### Table of band gaps for crystals of space group P3m1 that contain nitrogen

For 13 crystals of space group P3m1 that contain nitrogen, we worked out the band gaps. The method was WC, and the program was GPAW. The table shows the values. Before these calculations, the structures had been relaxed with a different method, PBE. We did not calculate the mean atomic mass. It comes directly from the formula of each crystal.

```
crystal     band gap (eV)  mean atomic mass (u)
GaInSbN             0.000                 80.08
TaNbCN              0.000                 74.97
Nb2CN               0.000                 52.96
InAlN2              0.270                 42.45
YScGaN3             0.739                 40.93
Al2Ga2AsN3          0.000                 38.79
Ga3AlN4             2.179                 36.52
Sc3AlGa2N6          2.493                 32.11
Ga2B3SbN6           0.000                 31.47
GaAlN2              2.465                 31.18
ScGa2B3N6           1.333                 25.07
ScAlN2              2.829                 24.99
AlBPN               1.244                 20.69
```

The mean band gap is 1.640 eV for the 7 crystals that contain aluminium. It is 0.345 eV for the other crystals. The band gap and the mean atomic mass tend to move in opposite directions. A crystal with a larger band gap usually has a lower mean atomic mass. YScGaN3 does not fit the trend when compared with Ga2B3SbN6. It has the larger band gap of the two (0.739 eV and 0.000 eV). However, its mean atomic mass is higher (40.93 u and 31.47 u). Measured band gaps are usually larger than those calculated with WC.